Here are 11 point defects in crystals that contain oxygen with their distance to the site's neighbours and change in volume per atom. The values come from r2SCAN+D4 calculations run in the unnamed code.

\begin{tabular}{lrrrr}
\hline
crystal & crystal structure & defect & mean distance to neighbours (Å) & change in volume (\%) \\
\hline
Sr2Ca2BiSbO & I4mm & As-doped, cell of 35 atoms & 3.2818 & -1.52 \\
Bi2S2O & Cmme & Si-doped, cell of 30 atoms & 2.8346 & 0.30 \\
In2O3 & R-3c & 6.25\% Au & 2.2191 & 0.25 \\
Mg2ZnO3 & P-3m1 & In-doped, cell of 54 atoms & 2.1876 & 2.47 \\
LaCuO2 & R-3m & Se-doped, cell of 32 atoms & 2.0817 & 3.80 \\
Sr2Cu3O5 & Cmmm & In-doped, cell of 40 atoms & 2.0644 & 2.04 \\
MgCu2O3 & Pmmn & 8.33\% C & 2.0236 & 1.03 \\
LiAlO2 & P4\_12\_12 & 12.5\% Mg & 1.9996 & 3.17 \\
LaAlO3 & R-3c & Zn-doped, cell of 70 atoms & 1.9969 & 0.92 \\
BaCu2O2 & I4\_1/amd & Zn-doped, cell of 30 atoms & 1.9017 & 1.15 \\
BaIn2O4 & P2\_1/m & Si-doped, cell of 28 atoms & 1.8706 & -1.86 \\
\hline
\end{tabular}

I don't see any clear relation between the change in volume per atom and the distance to the site's neighbours in this table.